### Crystals that contain hafnium, with calculated density of states near the Fermi level, formation energy and mean nearest-neighbour distance

This table gives the density of states near the Fermi level, formation energy and mean nearest-neighbour distance of 11 crystals that contain hafnium. The values come from r2SCAN calculations run in VASP.

```
crystal,structure,DOS within 0.2 eV of the Fermi level (states/eV per atom),formation energy (eV/atom),mean nearest-neighbour distance (Å)
Hf3VC4,Pm-3m,0.298,-0.91,2.2676
ZrHfN2,R3m,0.318,-1.69,2.1117
HfTiSiGe,P2_1/m,0.367,-0.73,2.5648
HfNb2N3,P-3m1,0.415,-1.45,2.2137
HfNiSi2,P4/mmm,0.418,-0.40,2.6874
HfTa2Nb2Si5,R3m,0.445,-0.23,2.5675
Ba2ScHfO6,Fm-3m,0.698,-3.42,2.2510
HfWO4,Cmmm,0.718,-2.75,2.0313
Hf3B2,P4/mbm,0.886,-0.49,2.2776
Hf2Rh,I4/mcm,1.102,-0.61,2.7620
ZrHf,CsCl type,1.906,0.17,3.0792
```

In most cases, the crystal with the higher formation energy also has the larger mean nearest-neighbour distance. Some pairs break this pattern. Against the trend, the mean nearest-neighbour distance of ZrHfN2 is smaller than that of Ba2ScHfO6, at 2.1117 Å against 2.2510 Å. This holds although the formation energy of ZrHfN2 is higher, at -1.69 eV/atom against -3.42 eV/atom.